Point defects in crystals that contain antimony compared by maximum gap near the Fermi level and maximum atomic spin moment

For 11 point defects in crystals that contain antimony, the maximum gap near the Fermi level and maximum atomic spin moment were calculated with HSE06, using VASP 6.6.1. The results are collected in the table that follows. The atomic positions and cell shapes come from a prior relaxation at the PBEsol level.

```
crystal	crystal structure	defect	max. gap near the Fermi level (eV)	max. spin moment of an atom (μB)
AlGaInSb3	Imm2	Sb interstitial, cell of 31 atoms	0.25	0.16
Al4SbP3	R3m	Ge-doped, cell of 32 atoms	0.35	0.13
Mg3Sb2	P-3m1	Ag-doped, −1.5% biaxial strain in the (0001) plane, cell of 45 atoms	0.45	0.04
InSb	zinc blende	12.5% Gd	0.56	6.92
In4Sb3As	P-43m	As-on-In antisite, cell of 32 atoms	0.63	0.00
Al4SbAs3	P-42m	Al-on-As antisite (site 2 of 2), +1.5% biaxial strain in the (001) plane, cell of 64 atoms	0.67	0.15
Al4Sb3As	Cm	Al vacancy (site 4 of 4), cell of 31 atoms	0.79	0.17
SrMg2Sb2	P-3m1	middle pair of Al dopants, cell of 30 atoms	0.79	0.00
K3Au3Sb2	R-3m	Sb vacancy, cell of 31 atoms	0.98	0.02
InAlSb2	I-42d	Sn-doped, cell of 32 atoms	0.98	0.07
NaSbO3	R-3	Sb vacancy, cell of 39 atoms	1.28	0.68
```

In this table, the maximum gap near the Fermi level and the maximum atomic spin moment show no clear relation to each other. The spread in maximum gap near the Fermi level is bounded by the Sb interstitial in AlGaInSb3, at 0.25 eV, and the Sb vacancy in NaSbO3, at 1.28 eV.